# Density and volume per atom of crystals with the rock-salt structure that contain boron

Table 1 gives calculated values of density and volume per atom for 7 crystals with the rock-salt structure that contain boron. The calculations used r2SCAN and were run in the unnamed plane-wave code. The column of mean atomic masses is derived from the formulas, not from the calculations.

```
crystal  mean atomic mass (u)  density (g/cm³)  volume per atom (Å³)
BN                         12              3.9                  5.32
BP                         21              3.4                 10.08
TiB                        29              4.2                 11.61
BAs                        43              5.8                 12.19
YB                         50              4.3                 19.31
ZrB                        51              5.7                 14.81
HfB                        95             11.2                 14.04
```

In most cases, a higher density goes with a higher mean atomic mass. One exception concerns BN and BP. Of the two, BN has the higher density, at 3.9 g/cm³ compared with 3.4 g/cm³. Its mean atomic mass of 12 u is nevertheless lower than the 21 u found for BP. A heavier mean atomic mass raises density, and a larger volume per atom lowers it. For BP the second effect dominates, with 10.08 Å³ against 5.32 Å³ for BN. It is therefore less dense than BN. At 11.2 g/cm³, the density of HfB is the highest in the set. At 3.4 g/cm³, that of BP is the lowest. A single element is replaced by the next one down its group in the series BN 3.9 g/cm³, BP 3.4 g/cm³, BAs 5.8 g/cm³. The density shows no steady trend across these replacements.